Here we compare ionisation energy, electron affinity and band gap for 8 single layers. The values come from calculations with PBE+SOC, run in GPAW. Each crystal structure was first relaxed with PBEsol, then used in these calculations.

| crystal | ionisation energy (eV) | electron affinity (eV) | band gap (eV) |
|---|---|---|---|
| Hf2SeS3 | 5.8 | 5.1 | 0.7 |
| Zr2HfSe6 | 5.3 | 5.1 | 0.2 |
| Hf2Se3S | 5.4 | 5.0 | 0.4 |
| VReS4 | 5.6 | 4.4 | 1.2 |
| MoSe2 | 5.2 | 3.7 | 1.4 |
| CaHBr | 6.8 | 2.6 | 4.2 |
| CaHCl | 6.4 | 2.5 | 3.9 |
| SnO | 5.5 | 2.4 | 3.1 |

Electron affinity and band gap tend to move in opposite directions. Where the electron affinity is larger, the band gap is mostly smaller. Not every crystal fits. CaHBr has a larger electron affinity than SnO (2.6 eV against 2.4 eV), but a larger band gap (4.2 eV against 3.1 eV).